What follows is a table of 11 films that contain gallium with their surface energy, electron affinity, mean nearest-neighbour distance and ionisation energy, each value calculated with PBEsol in VASP.

| crystal | crystal structure | film | surface energy (J/m²) | electron affinity (eV) | mean nearest-neighbour distance (Å) | ionisation energy (eV) |
|---|---|---|---|---|---|---|
| GaIn3Te4(100) | I-42m | 8.3 Å | 0.2 | 4.544 | 2.84 | 4.96 |
| GaBi(110) | zinc blende | 9.0 Å | 0.4 | 3.991 | 2.73 | 4.06 |
| GaInBiSb(11-20) | R3m | 4.5 Å | 0.3 | 3.770 | 2.70 | 4.65 |
| GaSb(10-10) | wurtzite | 3.7 Å | 0.4 | 3.778 | 2.62 | 4.95 |
| Al3Ga2Sb5(11-20) | R3m | 4.3 Å | 0.5 | 3.779 | 2.62 | 5.02 |
| Al2GaIn2P5(010) | Cm | 7.9 Å | 0.8 | 4.186 | 2.37 | 5.50 |
| Al2GaAsP2(11-20) | P3m1 | 5.9 Å | 0.9 | 5.154 | 2.36 | 5.49 |
| Al2Ga3As2P3(100) | Imm2 | 7.8 Å | 0.8 | 4.257 | 2.36 | 5.31 |
| GaP(110) | zinc blende | 17.3 Å | 0.9 | 4.335 | 2.34 | 5.29 |
| GaInO3(100) | C2/m | 12.7 Å | 0.5 | 4.939 | 1.91 | 6.74 |
| Al2GaInN4(010) | Cm | 4.8 Å | 1.9 | 4.293 | 1.88 | 5.33 |

The mean nearest-neighbour distance tends to move opposite to the surface energy, in the sense that crystals whose surface energy is higher mostly have a smaller mean nearest-neighbour distance. An example that does not follow the pattern is Al2GaAsP2(11-20), whose surface energy of 0.9 J/m² exceeds the 0.5 J/m² of GaInO3(100), while the mean nearest-neighbour distance of Al2GaAsP2(11-20) (2.36 Å) is larger than that of GaInO3(100) (1.91 Å). If you separate out the 5 crystals that contain aluminium, their mean surface energy is 1.0 J/m², against 0.5 J/m² for the remaining ones.